# Calculated maximum gap near the Fermi level, maximum shift of a host atom, outward shift of the neighbours and defect formation energy, point defects in crystals that contain nitrogen

This entry records the maximum gap near the Fermi level, maximum shift of a host atom, outward shift of the neighbours and defect formation energy of 9 point defects in crystals that contain nitrogen. The values came from PBEsol calculations run in VASP 6.6.1.

| crystal | crystal structure | defect | max. gap near the Fermi level (eV) | max. shift of a host atom (Å) | mean outward shift of neighbours (Å) | defect formation energy (eV) |
|---|---|---|---|---|---|---|
| Al2In5N7 | C2 | Al vacancy, cell of 27 atoms | 0.321 | 0.391 | 0.31 | 9.5 |
| Sc5Al3N8 | P-6m2 | N vacancy (site 2 of 5), cell of 47 atoms | 0.817 | 0.133 | 0.04 | 4.0 |
| SiGe5N8 | I-4 | Ge vacancy (site 2 of 2), cell of 27 atoms | 1.505 | 0.077 | -0.04 | 8.5 |
| YSc3In2N6 | Pmm2 | Sc vacancy (site 3 of 3), cell of 23 atoms | 1.638 | 0.250 | 0.20 | 9.0 |
| MgSiN2 | I-42d | N vacancy, cell of 31 atoms | 1.887 | 0.136 | 0.03 | 5.5 |
| GaAlN2 | P3m1 | Al vacancy, +0.5% biaxial strain in the (0001) plane, cell of 35 atoms | 2.103 | 0.239 | 0.24 | 9.4 |
| SrSiN2 | P2_1/c | Si vacancy, cell of 31 atoms | 2.366 | 0.548 | 0.25 | 10.1 |
| Ge2SiN4 | I-42d | Ge-on-Si antisite, cell of 28 atoms | 2.514 | 0.091 | 0.09 | 2.5 |
| Si2GeN4 | Pm | Ge-on-Si antisite (site 2 of 4), cell of 28 atoms | 3.588 | 0.081 | 0.07 | 2.3 |

In most cases, a crystal with a larger maximum shift of a host atom also showed a larger outward shift of the neighbours. The N vacancy in MgSiN2 and the Ge-on-Si antisite in Ge2SiN4 were one exception. Although the N vacancy in MgSiN2 had the larger maximum shift of a host atom (0.136 Å, against 0.091 Å for the Ge-on-Si antisite in Ge2SiN4), its outward shift of the neighbours of 0.03 Å was smaller than the 0.09 Å of the Ge-on-Si antisite in Ge2SiN4.

Of the crystals in the table, the Si vacancy in SrSiN2 had the largest maximum shift of a host atom (0.548 Å) and the Ge vacancy in SiGe5N8 the smallest maximum shift of a host atom (0.077 Å). Mean maximum shift of a host atom: 0.083 Å for the 3 crystals that contain germanium, 0.283 Å for the others.